## Computed density, volume per atom, minimum direct gap and formation energy for crystals of space group C2/m that contain sulfur

The table lists the density, volume per atom, minimum direct gap and formation energy of 7 crystals of space group C2/m that contain sulfur, as calculated with PBE in SIESTA.

```
crystal	density (g/cm³)	volume per atom (Å³)	minimum direct gap (eV)	formation energy (eV/atom)
Li2YScS4	2.97	19.29	1.866	-1.9285
Ba2LaNbS6	4.24	27.36	0.705	-1.8695
Li2ScBiS4	4.08	20.14	1.904	-1.3304
Li2ScAsS4	2.97	18.29	1.856	-1.2589
Na6LiAuS4	2.76	23.56	2.751	-1.0423
Na6LiAgS4	2.22	23.71	2.496	-1.0315
Na6LiCuS4	2.01	23.14	2.428	-1.0193
```

Crystals with a higher density mostly have a smaller minimum direct gap. One exception is given by Na6LiAuS4 and Na6LiCuS4, with values of density of 2.76 g/cm³ and 2.01 g/cm³ and values of minimum direct gap of 2.751 eV and 2.428 eV. Here the crystal with the higher density, Na6LiAuS4, has the larger minimum direct gap.